**A table of films that contain oxygen and their band gap, surface energy and mean nearest-neighbour distance**

This table covers 9 films that contain oxygen. Its columns show the band gap, surface energy and mean nearest-neighbour distance. Each value is the result of a calculation with PBEsol, done in VASP.

| crystal | crystal structure | film | band gap (eV) | surface energy (J/m²) | mean nearest-neighbour distance (Å) |
|---|---|---|---|---|---|
| NaCO2(001) | P2_1/c | 20.8 Å | 0.0 | 1.76 | 1.53 |
| SiO2(110) | C222_1 | 4.3 Å | 5.5 | 0.57 | 1.63 |
| GaSiO3(11-20) | P-31m | 9.4 Å | 3.3 | 1.22 | 1.77 |
| TiO2(110) | I4_1/amd | 6.7 Å | 2.2 | 1.38 | 1.84 |
| LuNbO4(110) | I4_1/amd | 5.0 Å | 3.7 | 0.84 | 1.90 |
| TaWO4(100) | Cmmm | 10.5 Å | 0.0 | 1.60 | 1.97 |
| Ca2CuO3(010) | Immm | 7.6 Å | 0.6 | 1.16 | 2.03 |
| MgCd3O4(010) | Amm2 | 4.3 Å | 0.0 | 2.13 | 2.05 |
| Ti2S2O(11-20) | P-6m2 | 5.0 Å | 0.0 | 0.98 | 2.14 |

There is a clear trend. A larger band gap tends to come with a lower surface energy. A few crystals may break it. TiO2(110) and Ti2S2O(11-20) go against the trend. The band gap is 2.2 eV for TiO2(110) and 0.0 eV for Ti2S2O(11-20). But the surface energy is 1.38 J/m² for TiO2(110) and 0.98 J/m² for Ti2S2O(11-20), so it is higher for TiO2(110).